### Calculated minimum direct gaps of crystals of space group I-4

The table gives minimum direct gaps for 8 crystals of space group I-4, calculated with evGW0@r2SCAN in VASP. Geometries come from an earlier relaxation with r2SCAN. Unlike the other columns, mean atomic mass follows from the formula alone.

```
crystal,mean atomic mass (u),minimum direct gap (eV)
Al4SeC2S,30.4,2.574
InCu2BTe4,95.4,1.441
GaCu2BSe4,65.4,1.916
InCu2BSe4,71.1,1.410
TlCu2BSe4,82.3,0.488
AlCu2BSe4,60.1,2.374
InCu2BS4,47.6,1.992
Sc2AlGaN4,30.3,4.329
```

As a rule, though with exceptions, a crystal with a larger minimum direct gap here has a lower mean atomic mass. Not every pair follows the tendency. InCu2BTe4 has a larger minimum direct gap than InCu2BSe4 (1.441 eV and 1.410 eV), but its mean atomic mass is higher (95.4 u and 71.1 u).